Table of minimum direct gap and effective hole mass for a set of crystals that contain oxygen

For this screening we calculated the minimum direct gap and effective hole mass of 12 crystals that contain oxygen using rev-vdW-DF2 as implemented in VASP 6.6.1, and the results are collected in the table. The crystal structures were relaxed beforehand with PBEsol. Unlike the other columns, the mean atomic mass is taken straight from the formula.

| crystal | structure | minimum direct gap (eV) | hole mass (mₑ) | mean atomic mass (u) |
|---|---|---|---|---|
| HfTiPb2O6 | P4mm | 2.878 | 0.53 | 73.68 |
| HfTiPb2O6 | R3m | 2.761 | 0.62 | 73.68 |
| ScTaPb2O6 | Amm2 | 2.847 | 0.58 | 73.63 |
| KBiO2 | R-3m | 1.735 | 2.12 | 70.02 |
| SrCaHf2O6 | Amm2 | 3.321 | 0.93 | 58.07 |
| La2ScAlO6 | P4/mmm | 2.963 | 0.76 | 44.58 |
| YNbO4 | C2/c | 3.775 | 1.80 | 40.97 |
| Sc2GaInO6 | P-3m1 | 2.211 | 0.71 | 37.04 |
| KAsO2 | R-3m | 1.794 | 1.96 | 36.50 |
| NbVO5 | Cm | 1.938 | 2.13 | 31.98 |
| Si3GeO8 | Immm | 3.902 | 1.27 | 23.74 |
| NaMgVO4 | Cmcm | 3.625 | 2.72 | 23.18 |

There is no clear link between the minimum direct gap and the mean atomic mass in these results. At the top of the range, the minimum direct gap of Si3GeO8 is largest, at 3.902 eV. At the bottom sits KBiO2, with 1.735 eV.